## Computed density and mean nearest-neighbour distance for a set of crystals of space group R3

We calculated the density and mean nearest-neighbour distance of 12 crystals of space group R3 with SevenNet-0 in SevenNet. The results are collected in the table below. The mean atomic mass follows from the chemical formula alone, so it is not a calculated result.

\begin{tabular}{lrrr}
\hline
crystal & mean atomic mass (u) & density (g/cm³) & mean nearest-neighbour distance (Å) \\
\hline
GaIn2BiSe6 & 98 & 6.1 & 2.688 \\
GaIn2BiS6 & 70 & 5.1 & 2.543 \\
Al2Se3 & 58 & 3.8 & 2.366 \\
GaIn2BiO6 & 60 & 7.5 & 2.102 \\
YGa2InO6 & 44 & 6.1 & 2.059 \\
Ca2MgZn3O6 & 33 & 3.9 & 2.034 \\
AlBiO3 & 57 & 7.6 & 2.020 \\
Lu4ScAl2GaO12 & 53 & 7.5 & 2.015 \\
Ga2InN3 & 49 & 6.3 & 1.999 \\
Ga5InN6 & 46 & 6.1 & 1.982 \\
Ga3InO6 & 42 & 6.5 & 1.971 \\
Al3GaO6 & 25 & 4.5 & 1.886 \\
\hline
\end{tabular}

Of all crystals in the table, GaIn2BiSe6 has the largest mean nearest-neighbour distance and Al3GaO6 the smallest. Crystals with a larger mean nearest-neighbour distance mostly have a higher mean atomic mass as well. This is a tendency, not a strict rule. YGa2InO6 and Lu4ScAl2GaO12 do not follow this tendency. YGa2InO6 has the larger mean nearest-neighbour distance (2.059 Å against 2.015 Å), but its mean atomic mass is lower (44 u against 53 u). The tendency also fails for Ca2MgZn3O6 and Ga2InN3. Ca2MgZn3O6 has the larger mean nearest-neighbour distance of the two (2.034 Å and 1.999 Å), yet the mean atomic mass of Ca2MgZn3O6, 33 u, is lower than the 49 u of Ga2InN3. Whether each of these crystals can be made is not something this kind of calculation can tell. Some of them exist only on paper.